Computed minimum direct gap, density and volume per atom for a set of crystals that contain silicon

Using r2SCAN+rVV10 as implemented in VASP, we computed the minimum direct gap, density and volume per atom of 11 crystals that contain silicon, and the table shows them side by side.

```
crystal           minimum direct gap (eV)  density (g/cm³)  volume per atom (Å³)
SiC (P6_3mc)                        3.758            3.234                10.294
SiGe (Pmma)                         0.761            3.928                21.291
Si7GeC8 (P3m1)                      3.743            3.614                10.489
HgSiPN (P3m1)                       0.290            6.640                17.108
Hf2SiSnO8 (Immm)                    2.772            7.894                11.075
SiTe (Cmc2_1)                       0.710            4.500                28.724
SiGe3 (Imm2)                        0.359            4.678                21.829
SiGe (P-3m1)                        0.435            3.929                21.284
SiGe2 (P3m1)                        0.840            4.433                21.643
Si2GeSn (P-4m2)                     0.447            4.258                24.132
SiH (P-3m1)                         2.400            1.506                16.034
```

Of all the crystals listed, SiTe has the largest volume per atom (28.724 Å³) and SiC the smallest volume per atom (10.294 Å³). Crystals with a larger volume per atom tend to have a smaller minimum direct gap. One pair that goes against it is SiTe and HgSiPN. Although SiTe has the larger volume per atom, 28.724 Å³ compared with 17.108 Å³, its minimum direct gap of 0.710 eV is larger than the 0.290 eV of HgSiPN.